This table holds calculated values of the maximum atomic spin moment and minimum direct gap for 8 crystals that contain oxygen, obtained with PBE+U in VASP 6.6.1. A relaxation with PBE provides the crystal structures used here. We take the mean atomic mass directly from the formula rather than from the calculations.

```
crystal	mean atomic mass (u)	max. spin moment of an atom (μB)	minimum direct gap (eV)
YFeO3 (R-3c)	38.55	4.3	2.97
YCrO3 (R-3c)	37.78	2.9	3.26
CoCO3 (R-3c)	23.79	2.8	3.32
HfTiMn2O6 (R3)	43.22	4.6	2.85
ZrTiMn2O6 (R3)	34.50	4.6	2.88
NiCO3 (R-3c)	23.74	1.8	3.97
Co7AgO8 (R-3m)	40.52	2.7	1.99
TiMn2SnO6 (R3)	37.24	4.6	2.02
```

In most cases, a crystal with a larger minimum direct gap has a lower mean atomic mass. Compared with TiMn2SnO6, YFeO3 has a larger minimum direct gap, 2.97 eV against 2.02 eV, but a mean atomic mass that is higher, 38.55 u against 37.24 u.

Whether every crystal in this list can be made remains open, since calculations like these do not address it. Some are known only on paper.